### Density and band gap for a set of crystals that contain phosphorus

Calculations with r2SCAN in VASP provide the density and band gap of the 11 crystals that contain phosphorus shown in the table below.

<table>
<tr><th>crystal</th><th>density (g/cm³)</th><th>band gap (eV)</th></tr>
<tr><td>TaNb3P4 (Cm)</td><td>7.6</td><td>0.0</td></tr>
<tr><td>Nb2AsP (Cm)</td><td>7.2</td><td>0.0</td></tr>
<tr><td>TiCrP (P-62m)</td><td>5.7</td><td>0.0</td></tr>
<tr><td>Ca2Cu6P5 (I4/mmm)</td><td>5.3</td><td>0.0</td></tr>
<tr><td>AlIn3As2P2 (Amm2)</td><td>4.7</td><td>1.0</td></tr>
<tr><td>Al3In3Sb4P2 (P3m1)</td><td>4.6</td><td>0.0</td></tr>
<tr><td>Al2In3Sb2P3 (Cm)</td><td>4.5</td><td>0.9</td></tr>
<tr><td>ZnSnP2 (P-4m2)</td><td>4.5</td><td>0.9</td></tr>
<tr><td>Al2Ga5As4P3 (R3m)</td><td>4.3</td><td>1.5</td></tr>
<tr><td>Ga4P3F3 (Cm)</td><td>4.2</td><td>2.5</td></tr>
<tr><td>K5PS4Cl2 (Amm2)</td><td>1.9</td><td>3.2</td></tr>
</table>

The density ranges from 1.9 g/cm³ for K5PS4Cl2 to 7.6 g/cm³ for TaNb3P4. The band gap and the density move in opposite directions in most cases, though not in every pair of crystals. One departure concerns AlIn3As2P2 and Al2In3Sb2P3. With a band gap of 1.0 eV, AlIn3As2P2 exceeds Al2In3Sb2P3 (0.9 eV), while its density, at 4.7 g/cm³, is higher than that of Al2In3Sb2P3, at 4.5 g/cm³.

Calculations such as these do not indicate whether all of the crystals can be made. Certain of them exist solely on paper.